This table gives calculated values of the maximum atomic spin moment, degree of spin polarisation near the Fermi level and density of states near the Fermi level for 9 crystals that contain iron. The calculations used rSCAN as implemented in GPAW 26.7.0. The crystal structures had been relaxed with PBEsol before these calculations. The mean atomic mass follows from the formula alone and does not come from the calculations.

\begin{tabular}{lrrrr}
\hline
crystal & max. spin moment of an atom (μB) & degree of spin polarisation (\%) & DOS within 0.2 eV of the Fermi level (states/eV per atom) & mean atomic mass (u) \\
\hline
SrLa2FeO6 (R-3) & 3.4 & 99.90 & 0.426 & 52 \\
SrFe2Bi2 (I4/mmm) & 2.8 & 25.16 & 0.405 & 123 \\
MnFe (CsCl type) & 1.8 & 51.05 & 0.958 & 55 \\
Fe2TeSe (P-6m2) & 2.3 & 43.00 & 0.823 & 80 \\
MnFeB8 (P2/m) & 0.7 & 23.26 & 0.157 & 20 \\
Fe4Si3Pb (R3) & 1.9 & 49.39 & 0.697 & 64 \\
Fe2BiAsO6 (R3) & 4.0 & 26.72 & 0.304 & 49 \\
Fe2BiSbO6 (R3) & 4.0 & 31.72 & 0.352 & 54 \\
FeAuPt2 (P4/mmm) & 3.4 & 58.73 & 0.634 & 161 \\
\hline
\end{tabular}

Of the crystals in the table, SrLa2FeO6 has the highest degree of spin polarisation near the Fermi level at 99.90 %, and MnFeB8 has the lowest, at 23.26 %. There is a tendency for a higher degree of spin polarisation near the Fermi level to go with a higher density of states near the Fermi level.

The trend does not hold everywhere. Compared with Fe2TeSe, SrLa2FeO6 has a higher degree of spin polarisation near the Fermi level (99.90 % against 43.00 %), but its density of states near the Fermi level is lower (0.426 states/eV per atom against 0.823 states/eV per atom). Of the crystals listed, 3 contain bismuth. Their mean degree of spin polarisation near the Fermi level is 27.87 %, while that of the others is 54.22 %.